**Worked example: degree of spin polarisation near the Fermi level and net spin moment per atom of crystals of three elements**

The table below lists the degree of spin polarisation near the Fermi level and net spin moment per atom of 8 crystals of three elements, all calculated with WC in FLEUR MaX-R8.1. Keep in mind that the geometries come from a PBEsol relaxation carried out beforehand.

| crystal | degree of spin polarisation (%) | net moment per atom (μB) |
|---|---|---|
| Al2CoNi (P4/mmm) | 4.0 | 0.1 |
| In2Fe4Co (R-3m) | 16.9 | 1.4 |
| Fe4Co3Ni (Pmm2) | 26.3 | 1.8 |
| TiTaO4 (Cmmm) | 27.1 | 0.1 |
| Mn3CdGe2 (P6/mmm) | 37.7 | 1.1 |
| FeCoNi (P3m1) | 55.4 | 1.5 |
| Ni2AgAu (Pmm2) | 60.6 | 0.2 |
| Co2NiPt (P4mm) | 73.0 | 1.1 |

We looked for a link between the degree of spin polarisation near the Fermi level and the net spin moment per atom in this table and found none that is clear. Split the table into the 3 crystals that contain iron and the rest. The mean net spin moment per atom is 1.6 μB in the first group and 0.5 μB in the second.